For 21 crystals that contain silicon, the density of states near the Fermi level and formation energy were obtained from PBE calculations carried out in SIESTA, and the results are compiled below.

| crystal | DOS within 0.2 eV of the Fermi level (states/eV per atom) | formation energy (eV/atom) |
|---|---|---|
| La2FeMoSi2 (P-4m2) | 1.10 | -0.41 |
| YSi (CsCl type) | 1.03 | -0.45 |
| Ir7SiGe (P3m1) | 1.02 | 0.10 |
| Ru6Si2B (P-62m) | 0.82 | -0.26 |
| Ti3Co3Si2Ge (P-6) | 0.81 | -0.72 |
| RuSi2 (fluorite) | 0.79 | -0.19 |
| Zr3Si2 (P4/mbm) | 0.77 | -0.91 |
| NbWSi4 (Amm2) | 0.60 | -0.16 |
| Ti2NiSi6 (Immm) | 0.59 | -0.26 |
| LaAg3Si2 (P6/mmm) | 0.48 | -0.12 |
| ZrTi3Si4 (Pmm2) | 0.47 | -0.52 |
| Pt4SiGe (P-6m2) | 0.45 | -0.27 |
| ZrHf3Si4 (Pmm2) | 0.45 | -0.49 |
| CoPdSi2 (P2_1) | 0.44 | -0.40 |
| Al2Si (CdI2 type) | 0.40 | 0.14 |
| SiSnSe4 (Cmmm) | 0.31 | -0.09 |
| Ni3PtSi4 (Pm) | 0.31 | -0.52 |
| ZrNbSi4 (F222) | 0.23 | -0.56 |
| NbWMoSi6 (I4mm) | 0.22 | -0.44 |
| Li2ZnSi3 (P3m1) | 0.20 | -0.12 |
| Pt3IrSi4 (I4mm) | 0.16 | -0.63 |

A clear connection between density of states near the Fermi level and formation energy cannot be established from these data. The densities of states near the Fermi level range from 0.16 states/eV per atom for Pt3IrSi4 to 1.10 states/eV per atom for La2FeMoSi2. For the 3 crystals that contain platinum, the density of states near the Fermi level averages 0.31 states/eV per atom, against 0.60 states/eV per atom for all other entries.